### Mean nearest-neighbour distance and maximum zone-centre phonon frequency without LO shift across a set of crystals of space group Cmmm

What follows is a table of 19 crystals of space group Cmmm together with their mean nearest-neighbour distance and maximum zone-centre phonon frequency without LO shift. The values are not measured but calculated, using PBEsol as implemented in CP2K 2026.2.

```
crystal   mean nearest-neighbour distance (Å)  max. phonon at Γ, no LO shift (cm⁻¹)
Sr2I2O                                   2.88                                360.24
TaW                                      2.77                                199.47
AlMo                                     2.68                                365.24
Hf3PbSe8                                 2.63                                236.53
TiSi                                     2.62                                363.65
Ge3PbSe8                                 2.60                                195.40
AlWSe4                                   2.49                                351.27
Ta2S5                                    2.37                                420.95
Co3RuSi8                                 2.31                                383.30
TiWO4                                    1.97                                673.28
HfGeO4                                   1.96                                788.19
GeSnO4                                   1.95                                730.75
BiVO4                                    1.95                                694.29
TiGeO4                                   1.93                                789.66
Ta2O5                                    1.92                                845.14
AlWO4                                    1.90                                871.29
SnSiO4                                   1.85                                804.88
SiGeO4                                   1.82                                851.73
TiCO4                                    1.73                                865.99
```

The mean nearest-neighbour distance and the maximum zone-centre phonon frequency without LO shift tend to run in opposite directions: where the mean nearest-neighbour distance is larger, the maximum zone-centre phonon frequency without LO shift is mostly lower. Compare Sr2I2O and Ge3PbSe8. Although the mean nearest-neighbour distance of Sr2I2O is larger (2.88 Å against 2.60 Å), its maximum zone-centre phonon frequency without LO shift (360.24 cm⁻¹) is higher than the 195.40 cm⁻¹ of Ge3PbSe8. The comparison of AlMo with AlWSe4 also runs against the trend. With a mean nearest-neighbour distance of 2.68 Å, AlMo exceeds the 2.49 Å of AlWSe4 and thus has the larger mean nearest-neighbour distance, but its maximum zone-centre phonon frequency without LO shift (365.24 cm⁻¹) is higher than the value of 351.27 cm⁻¹ obtained for AlWSe4. The highest maximum zone-centre phonon frequency without LO shift in the table belongs to AlWO4 and the lowest to Ge3PbSe8, the two values being 871.29 cm⁻¹ and 195.40 cm⁻¹. A mean maximum zone-centre phonon frequency without LO shift of 752.31 cm⁻¹ is found for the 11 crystals that contain oxygen, and of 314.48 cm⁻¹ for the rest.